Below are 9 crystals of space group I-42m with their volume per atom and density of states near the Fermi level, all calculated with LDA using SIESTA.

```
crystal,volume per atom (Å³),DOS within 0.2 eV of the Fermi level (states/eV per atom)
NiP4C3,11.1,0.03
Au3PS4,20.1,0.05
Cu3SbS4,18.8,0.26
KNb2BiO6,12.6,0.33
VAu4O4,14.5,0.35
Cu3SbSe4,22.3,0.36
Cu3AsSe4,21.2,0.37
Cu3SbTe4,27.2,0.39
AlCu2AgTe4,26.7,0.61
```

- As a tendency, the density of states near the Fermi level is higher where the volume per atom is larger.
- An exception: Au3PS4 has a larger volume per atom than KNb2BiO6 (20.1 Å³ against 12.6 Å³), and still its density of states near the Fermi level of 0.05 states/eV per atom is lower than that of KNb2BiO6, 0.33 states/eV per atom.
- Of these, AlCu2AgTe4 has the highest density of states near the Fermi level (0.61 states/eV per atom) and NiP4C3 the lowest density of states near the Fermi level (0.03 states/eV per atom).